Calculated density of states near the Fermi level and maximum zone-centre phonon frequency without LO shift for crystals of space group P2/m

The table lists the density of states near the Fermi level and maximum zone-centre phonon frequency without LO shift of 13 crystals of space group P2/m, calculated with PBEsol in VASP. Unlike the other columns, the mean atomic mass follows directly from the formula.

```
crystal    DOS within 0.2 eV of the Fermi level (states/eV per atom)  mean atomic mass (u)  max. phonon at Γ, no LO shift (cm⁻¹)
LiAg2                                                            0.3                    74                                 348.8
Al3Cu2Ag                                                         0.3                    53                                 327.2
Al5Ni                                                            0.4                    32                                 393.2
GeBiTe2                                                          0.5                   134                                 121.0
NiCuSe2S2                                                        0.5                    57                                 398.7
CoNiSe4                                                          0.6                    72                                 245.3
TiAl                                                             0.7                    37                                 350.6
NbVMo2                                                           0.7                    84                                 276.4
Al2CoNi                                                          0.7                    43                                 422.8
NaZnO4                                                           0.7                    25                                1044.4
TiMo3                                                            0.8                    84                                 278.4
FeNiPd2                                                          1.0                    82                                 272.0
Nb3W                                                             1.0                   116                                 240.0
```

The maximum zone-centre phonon frequency without LO shift peaks at 1044.4 cm⁻¹ for NaZnO4 and bottoms out at 121.0 cm⁻¹ for GeBiTe2. The table shows a tendency for the maximum zone-centre phonon frequency without LO shift to decrease as the mean atomic mass increases. Compare TiMo3 with CoNiSe4: TiMo3 has the higher mean atomic mass (84 u versus 72 u) but the higher maximum zone-centre phonon frequency without LO shift (278.4 cm⁻¹ versus 245.3 cm⁻¹).